The band gap, electron affinity and ionisation energy of films with (11-20) faces

Collected here are the band gap, electron affinity and ionisation energy of 8 films with (11-20) faces, as obtained from LDA calculations in SIESTA. The crystal structures had been relaxed beforehand with PBE.

| crystal | crystal structure | film | band gap (eV) | electron affinity (eV) | ionisation energy (eV) |
|---|---|---|---|---|---|
| ZrCdSeC(11-20) | P3m1 | 8.0 Å | 0.839 | 3.8 | 4.7 |
| AlP(11-20) | wurtzite | 3.9 Å | 2.135 | 3.8 | 5.9 |
| SiGe(11-20) | R-3m | 4.0 Å, H-capped | 2.040 | 3.1 | 5.1 |
| MgO(11-20) | P6_3/mmc | 3.5 Å | 3.236 | 2.5 | 5.7 |
| YAgF4(11-20) | R-3m | 6.0 Å | 2.491 | 4.4 | 6.9 |
| Si3Sn(11-20) | P3m1 | 6.1 Å, H-capped | 1.924 | 3.3 | 5.2 |
| Sc3InN4(11-20) | R-3m | 6.5 Å | 0.901 | 3.2 | 4.1 |
| CaIF(11-20) | P6_3/mmc | 8.3 Å | 3.717 | 1.9 | 5.6 |

Of all the entries, CaIF(11-20) reaches the largest band gap and ZrCdSeC(11-20) the smallest band gap, at 3.717 eV and 0.839 eV respectively. Where the ionisation energy is higher, the band gap is mostly larger too. AlP(11-20) and CaIF(11-20) run against this tendency: the ionisation energy of AlP(11-20) is higher (5.9 eV against 5.6 eV), yet its band gap is smaller (2.135 eV against 3.717 eV).